The formation energy, density and band gap of crystals that contain oxygen

Here we have 15 crystals that contain oxygen. For each one the table gives the formation energy, density and band gap. These are calculated values, from PBEsol runs in VASP. A word of caution. These calculations do not show whether a crystal can be made. Some of the crystals here exist only on paper.

| crystal | structure | formation energy (eV/atom) | density (g/cm³) | band gap (eV) |
|---|---|---|---|---|
| PdPbO2 | Imma | -0.882 | 9.67 | 0.00 |
| Ga2CdSnO6 | P-6m2 | -1.267 | 6.10 | 0.00 |
| Ca2Cu3O5 | Immm | -1.569 | 5.25 | 0.00 |
| Zr2N2O | I4/mmm | -2.230 | 4.28 | 1.54 |
| Y2SnPbO6 | R32 | -2.350 | 6.65 | 1.09 |
| LiVO3 | R-3 | -2.412 | 3.66 | 2.58 |
| NaZr2BiO6 | Pmm2 | -2.655 | 6.00 | 3.09 |
| HfSi2GeO8 | C2 | -2.671 | 3.49 | 4.54 |
| CaLi2SiO4 | P3_121 | -2.768 | 2.86 | 4.82 |
| CaTi2PbO6 | Cmcm | -2.825 | 6.28 | 1.16 |
| HfTa3O8 | C2/m | -2.867 | 9.89 | 0.00 |
| BaCa2Ta3O9 | P-3m1 | -2.912 | 7.69 | 0.00 |
| HfTi2Si3O12 | P1 | -3.003 | 3.11 | 4.15 |
| ZrHfTiSiO8 | P2 | -3.193 | 5.52 | 2.67 |
| Ca2ZrTiO6 | Fm-3m | -3.218 | 4.18 | 2.45 |

For HfTa3O8 the density is 9.89 g/cm³. No crystal in the table goes above that. For CaLi2SiO4 it is 2.86 g/cm³, and none goes below. The density and the band gap tend to move in opposite directions in this table. A crystal with a higher density will most often have a smaller band gap. A few may break the pattern. Not every pair follows the trend. For CaTi2PbO6 the density is 6.28 g/cm³ and the band gap is 1.16 eV. For Ca2Cu3O5 they are 5.25 g/cm³ and 0.00 eV. So CaTi2PbO6 has the higher density, but its band gap is larger. Now group the crystals. Take the 4 that contain silicon. Their density averages 3.75 g/cm³. For the rest, the average is 6.33 g/cm³. Ga2CdSnO6 and NaZr2BiO6 have nearly equal density, 6.10 g/cm³ and 6.00 g/cm³. Yet for Ga2CdSnO6 the band gap is 0.00 eV, and for NaZr2BiO6 it is 3.09 eV.